For 18 crystals that contain nitrogen, the table gives densities of states near the Fermi level. The values come from PW91 calculations run in FLEUR MaX-R8.1. The structures used here had earlier been relaxed with PBEsol. Mean atomic masses come straight from the formulas, not from the calculations.

```
crystal	structure	mean atomic mass (u)	DOS within 0.2 eV of the Fermi level (states/eV per atom)
TaN	WC type	97.5	0.034
Cd2NF	R-3m	64.5	0.144
NbW3C2N2	Pmm2	87.1	0.209
NbMo3C2N2	Pmm2	54.1	0.218
V2WCN2	P3m1	54.3	0.248
ZrHf3CN3	Pmm2	85.1	0.290
ZrHf2TiN4	P2/m	69.0	0.369
HfTa2NbN4	P2/m	86.2	0.384
Ti4CN3	Pmmm	30.7	0.393
Hf4MoN5	R-3m	88.0	0.397
CuAgN	P-6m2	61.8	0.400
NbMoN2	P-6m2	54.2	0.450
Ti3Mo2N5	R-3m	40.6	0.499
KNbCuN2	P-4m2	44.7	0.529
TiMoN	Imma	52.6	0.613
CrRuCN	P-6m2	44.8	0.621
Mn3GaN	Pm-3m	49.7	0.655
TiVCN	P3m1	31.2	0.795
```

Of all entries, TiVCN has the highest density of states near the Fermi level (0.795 states/eV per atom) and TaN the lowest (0.034 states/eV per atom). Crystals with a higher density of states near the Fermi level mostly have a lower mean atomic mass. Hf4MoN5 and NbMo3C2N2 go against this: Hf4MoN5 has the higher density of states near the Fermi level of the two (0.397 states/eV per atom against 0.218 states/eV per atom), yet its mean atomic mass is higher, 88.0 u against 54.1 u. Split by whether they contain titanium, the crystals differ in mean density of states near the Fermi level: 0.534 states/eV per atom for those 5, 0.352 states/eV per atom for the others. The density of states near the Fermi level barely separates Ti4CN3 (0.393 states/eV per atom) from CuAgN (0.400 states/eV per atom), whereas the mean atomic mass does: 30.7 u against 61.8 u.